The following table contains calculated Fermi velocity and density of states near the Fermi level for 10 crystals that contain palladium. The calculations used LDA as implemented in Elk. The structures used here had been relaxed previously with a separate method, r2SCAN. Values of the mean atomic mass were not calculated but follow from the composition stated in the formula.

| crystal | structure | mean Fermi velocity (×10⁵ m/s) | mean atomic mass (u) | DOS within 0.2 eV of the Fermi level (states/eV per atom) |
|---|---|---|---|---|
| CuPd2 | I4/mmm | 3.07 | 92.1 | 1.2 |
| TiPd2Sn | Heusler | 3.36 | 94.9 | 0.6 |
| PdTe | NiAs type | 5.88 | 117.0 | 0.5 |
| PdSe | NiAs type | 4.77 | 92.7 | 0.5 |
| LuPd2Sn | Heusler | 5.73 | 126.6 | 0.4 |
| LiPd2Pb | Heusler | 7.70 | 106.7 | 0.4 |
| LiPd2Si | Heusler | 7.58 | 62.0 | 0.4 |
| CuPd2Sn | P4/mmm | 6.67 | 98.8 | 0.4 |
| AlPd | CsCl type | 9.93 | 66.7 | 0.3 |
| LiGa2Pd | Heusler | 10.20 | 63.2 | 0.2 |

The Fermi velocity is highest for LiGa2Pd, at 10.20 ×10⁵ m/s, and lowest for CuPd2, at 3.07 ×10⁵ m/s. Where the density of states near the Fermi level is higher, the Fermi velocity is mostly lower. PdTe departs from this tendency: its density of states near the Fermi level is higher than that of LuPd2Sn (0.5 states/eV per atom against 0.4 states/eV per atom), yet its Fermi velocity is higher (5.88 ×10⁵ m/s against 5.73 ×10⁵ m/s). Among the crystals, the 3 that contain lithium average 8.49 ×10⁵ m/s in Fermi velocity, against 5.63 ×10⁵ m/s for the remainder.